Calculated net spin moment per atom and density of states near the Fermi level of crystals of space group P-4m2

The table below lists the net spin moment per atom and density of states near the Fermi level of 8 crystals of space group P-4m2, all calculated with r2SCAN in VASP 6.6.1. The crystal structures had been relaxed beforehand with PBEsol.

| crystal | net moment per atom (μB) | DOS within 0.2 eV of the Fermi level (states/eV per atom) |
|---|---|---|
| NbVO4 | 0.3 | 0.078 |
| TiMoS4 | 0.3 | 0.180 |
| NaVCuN2 | 0.2 | 0.229 |
| Ca2ScMnBi4 | 0.5 | 0.460 |
| Fe3Co3Pb2C2 | 0.8 | 0.586 |
| FeCoNi3Pt3 | 1.1 | 0.705 |
| MnCoPd3Pt3 | 1.0 | 0.720 |
| Mn3In2Ru3C2 | 0.9 | 0.743 |

Of all the entries, Mn3In2Ru3C2 reaches the highest density of states near the Fermi level and NbVO4 the lowest density of states near the Fermi level, at 0.743 states/eV per atom and 0.078 states/eV per atom respectively. On the whole, a higher density of states near the Fermi level goes with a larger net spin moment per atom in this table. Against this trend, Mn3In2Ru3C2 has a higher density of states near the Fermi level than FeCoNi3Pt3 (0.743 states/eV per atom and 0.705 states/eV per atom), but a net spin moment per atom that is smaller, 0.9 μB as opposed to 1.1 μB. A mean density of states near the Fermi level of 0.670 states/eV per atom is found for the 3 crystals that contain cobalt, compared with 0.338 states/eV per atom for the others.